Crystals of the CsCl type: density and lattice parameter a

For 9 crystals of the CsCl type I ran revPBE+D4 calculations in VASP to get the density and lattice parameter a. The values are in the table. I took the mean atomic mass from the formula, not from the calculations.

```
crystal  density (g/cm³)  a (Å)  mean atomic mass (u)
SiO                  3.4   2.78                 22.04
AlFe                 6.0   2.84                 41.41
AlNi                 6.1   2.85                 42.84
SnTe                 7.5   3.78                123.16
AlRu                 8.1   2.97                 64.03
PbS                  8.5   3.60                119.63
PbTe                 8.6   4.02                167.40
PbSe                 9.2   3.72                143.09
WS                  13.7   2.97                107.95
```

I get the smallest lattice parameter a for SiO (2.78 Å) and the largest lattice parameter a for PbTe (4.02 Å). On the whole the mean atomic mass goes up with the lattice parameter a, with some exceptions.

SnTe and PbSe do not fit the trend: lattice parameter a 3.78 Å against 3.72 Å, yet mean atomic mass 123.16 u against 143.09 u, so the mean atomic mass of SnTe is lower. Mean lattice parameter a: 3.78 Å over the 3 crystals that contain lead, 3.03 Å over all others. I followed one element down its group: PbS 3.60 Å, PbSe 3.72 Å, PbTe 4.02 Å. The lattice parameter a rises at every step.